### Crystals of space group P4/mmm that contain lanthanum: calculated density, Grüneisen parameter, heat capacity at 300 K and Poisson's ratio

Calculated values of the density, Grüneisen parameter, heat capacity at 300 K and Poisson's ratio for 7 crystals of space group P4/mmm that contain lanthanum are summarized below. The calculations used PBEsol as implemented in Quantum ESPRESSO.

| crystal | density (g/cm³) | Grüneisen parameter at 300 K | isobaric heat capacity at 300 K (J/(K·mol of atoms)) | Poisson's ratio |
|---|---|---|---|---|
| LaY | 5.765 | 0.70 | 25.7 | 0.247 |
| La2SbP | 5.905 | 1.70 | 24.5 | 0.260 |
| La2PS | 5.531 | 1.52 | 23.9 | 0.262 |
| CaLa | 4.010 | 0.46 | 25.7 | 0.288 |
| La2SeS | 6.232 | 1.70 | 24.5 | 0.297 |
| SrLa | 4.552 | 0.66 | 26.1 | 0.306 |
| La2TeS | 6.289 | 1.97 | 25.0 | 0.309 |

No systematic connection between the Grüneisen parameter and the Poisson's ratio is apparent in these results. The highest Poisson's ratio in the table belongs to La2TeS (0.309), and the lowest to LaY (0.247).